### Computed mean nearest-neighbour distance, electron affinity and ionisation energy for films with (110) faces

Listed below are 9 films with (110) faces together with their mean nearest-neighbour distance, electron affinity and ionisation energy. These values were obtained from calculations with revPBE performed in SIESTA.

<table>
<tr><th>crystal</th><th>crystal structure</th><th>film</th><th>mean nearest-neighbour distance (Å)</th><th>electron affinity (eV)</th><th>ionisation energy (eV)</th></tr>
<tr><td>BP(110)</td><td>zinc blende</td><td>8.0 Å</td><td>1.95</td><td>4.901</td><td>5.626</td></tr>
<tr><td>Ga2AsN(110)</td><td>–</td><td>8 Å, N at the surface</td><td>2.14</td><td>4.651</td><td>4.682</td></tr>
<tr><td>TiO2(110)</td><td>C2/m</td><td>10.7 Å</td><td>1.84</td><td>4.369</td><td>7.094</td></tr>
<tr><td>CuInS2(110)</td><td>I-42d</td><td>7.9 Å</td><td>2.36</td><td>4.311</td><td>5.109</td></tr>
<tr><td>CdBiS2Br(110)</td><td>C2/m</td><td>7.8 Å</td><td>2.63</td><td>4.061</td><td>6.080</td></tr>
<tr><td>Ga2AsP(110)</td><td>–</td><td>8 Å, P at the surface</td><td>2.43</td><td>3.782</td><td>4.894</td></tr>
<tr><td>BeTe(110)</td><td>zinc blende</td><td>9.9 Å</td><td>2.43</td><td>3.664</td><td>5.286</td></tr>
<tr><td>GaAs(110)</td><td>–</td><td>8 Å, As at the surface</td><td>2.49</td><td>3.588</td><td>4.650</td></tr>
<tr><td>Ga2SbAs(110)</td><td>–</td><td>8 Å, Sb at the surface</td><td>2.52</td><td>3.435</td><td>3.973</td></tr>
</table>

The mean nearest-neighbour distance and the electron affinity tended to move in opposite directions: where the mean nearest-neighbour distance was larger, the electron affinity was usually smaller. A comparison of CdBiS2Br(110) and BeTe(110) gave a contrary result: CdBiS2Br(110) had a larger mean nearest-neighbour distance (2.63 Å, against 2.43 Å for BeTe(110)), but its electron affinity was larger (4.061 eV, against 3.664 eV). The largest electron affinity in the table was found for BP(110) (4.901 eV), the smallest for Ga2SbAs(110) (3.435 eV).